Here you find 7 films that contain phosphorus with their ionisation energy and electron affinity, all calculated with LDA using GPAW 26.7.0.

| crystal | crystal structure | film | ionisation energy (eV) | electron affinity (eV) |
|---|---|---|---|---|
| Ga2AsP(11-20) | P3m1 | 7.8 Å | 5.56 | 4.090 |
| InP(10-10) | wurtzite | 10.7 Å | 5.28 | 4.289 |
| B3PN2(100) | Imm2 | 8.3 Å | 6.16 | 4.642 |
| In3P2N(110) | – | 12 Å, N at the surface | 4.86 | 4.816 |
| B5P3N2(110) | – | 8 Å, N at the surface | 5.25 | 4.855 |
| In3As2P(100) | C2 | 6.3 Å | 5.14 | 4.860 |
| Os2P2NCl(010) | Pc | 5.6 Å | 5.02 | 4.929 |

Of all entries, B3PN2(100) has the highest ionisation energy, at 6.16 eV, and In3P2N(110) the lowest, at 4.86 eV. I see a tendency for electron affinity and ionisation energy to move in opposite directions, with some exceptions. Not every pair fits. The ionisation energy of In3As2P(100) is higher than that of In3P2N(110) (5.14 eV against 4.86 eV), although the electron affinity of In3As2P(100) is larger (4.860 eV against 4.816 eV). If I take only the 3 crystals that contain indium, the mean ionisation energy is 5.09 eV. Without them it is 5.50 eV.